For 7 crystals of space group I-42d, the density, effective hole mass and mean nearest-neighbour distance come from calculations with r2SCAN in VASP. The table collects them. The mean atomic mass is not a result of the calculations. It follows from the formula.

```
crystal  mean atomic mass (u)  density (g/cm³)  hole mass (mₑ)  mean nearest-neighbour distance (Å)
SiO2                    20.03            2.212            3.23                                 1.61
ZnP2C                   34.83            2.414            0.38                                 1.81
SrSiAs2                 66.39            4.325            0.30                                 2.55
ScInN2                  46.95            5.168            1.69                                 2.12
ZnGeAs2                 71.96            5.299            0.09                                 2.45
CuBSe2                  58.07            5.703            0.39                                 2.16
MgHgTe2                120.02            5.761            0.27                                 2.81
```

As a tendency, the mean atomic mass is lower in crystals whose effective hole mass is larger. Compare ScInN2 with ZnP2C. The effective hole mass is 1.69 mₑ for ScInN2 and 0.38 mₑ for ZnP2C. The mean atomic mass is 46.95 u for ScInN2 and 34.83 u for ZnP2C, so it is higher for the crystal with the larger effective hole mass. The largest effective hole mass belongs to SiO2, at 3.23 mₑ. The smallest belongs to ZnGeAs2, at 0.09 mₑ.